## Calculated distance to the site's neighbours, substitution energy and change in volume per atom of point defects in crystals that contain selenium

For this numerical experiment the distance to the site's neighbours, substitution energy and change in volume per atom of 8 point defects in crystals that contain selenium were calculated with PBE+D3(BJ), using VASP 6.6.1, and the results are collected in the following table.

```
crystal	crystal structure	defect	mean distance to neighbours (Å)	substitution energy (eV)	change in volume (%)
Sn2SeS3	P3m1	Ga-doped, +1% biaxial strain in the (0001) plane, cell of 24 atoms	2.52	0.8	-4.071
HfSe2	CdI2 type	Br-doped, −3% biaxial strain in the (0001) plane, cell of 27 atoms	2.76	-0.4	0.528
ZrHfSeS3	P3m1	Cl-doped, cell of 24 atoms	2.66	-0.8	-1.034
Pt3Se5S	P3m1	P-doped, cell of 36 atoms	2.44	0.2	-0.330
GaInSe2	R3m	I-doped, +2% biaxial strain in the (0001) plane, cell of 28 atoms	2.86	0.9	0.881
TaPt2Se2S4	P-3m1	P-doped, cell of 36 atoms	2.37	0.5	-1.253
Mo2Se3S	P3m1	P-doped, cell of 36 atoms	2.42	1.6	-0.524
TaSnSe4	P-3m1	Nb-doped, cell of 24 atoms	2.64	-0.1	-0.143
```

Of all the crystals listed, I-doped GaInSe2 shows the largest change in volume per atom (0.881 %) and Ga-doped Sn2SeS3 the smallest (-4.071 %). On the whole, the distance to the site's neighbours is larger where the change in volume per atom is larger, even if not every pair of crystals follows this pattern. Not all crystals follow the trend, as P-doped Pt3Se5S and Cl-doped ZrHfSeS3 show. The change in volume per atom is larger for P-doped Pt3Se5S (-0.330 % versus -1.034 %), but the distance to the site's neighbours of P-doped Pt3Se5S, 2.44 Å, is smaller than that of Cl-doped ZrHfSeS3, 2.66 Å. Another exception is found when P-doped Mo2Se3S is compared with Ga-doped Sn2SeS3. With -0.524 % against -4.071 %, P-doped Mo2Se3S has the larger change in volume per atom of the two, yet its distance to the site's neighbours is smaller, namely 2.42 Å as opposed to 2.52 Å for Ga-doped Sn2SeS3. The 5 crystals that contain sulfur have a mean change in volume per atom of -1.442 %, while the remaining crystals average 0.422 %.